# Work function and net spin moment per atom for a set of films that contain vanadium

This table holds calculated values for 9 films that contain vanadium. It gives their work function and net spin moment per atom. r2SCAN in VASP 6.6.1 was used. The crystal structures were relaxed beforehand with a different method, PBEsol.

| crystal | crystal structure | film | work function (eV) | net moment per atom (μB) |
|---|---|---|---|---|
| VO2(100) | P4_2/mnm | 6.8 Å | 6.00 | 0.3 |
| Zr2VCN2(010) | Imm2 | 6.7 Å | 2.89 | 0.1 |
| NbVO4(010) | Pmma | 7.8 Å | 4.17 | 0.3 |
| TaVN2(11-20) | P-6m2 | 8.5 Å | 4.10 | 0.2 |
| TiVO4(100) | Cmmm | 9.7 Å | 6.34 | 0.2 |
| Ti8V4C3O3(110) | – | 7 Å, V at the surface | 3.34 | 0.4 |
| VAl3(100) | I4/mmm | 3.7 Å | 4.47 | 0.5 |
| VSi2(0001) | P6_222 | 8.4 Å | 4.14 | 0.3 |
| VAlO3(0001) | R-3 | 4.5 Å | 3.47 | 0.4 |

The net spin moment per atom varies without a clear pattern as the work function changes. The work function ranges from 2.89 eV for Zr2VCN2(010) to 6.34 eV for TiVO4(100).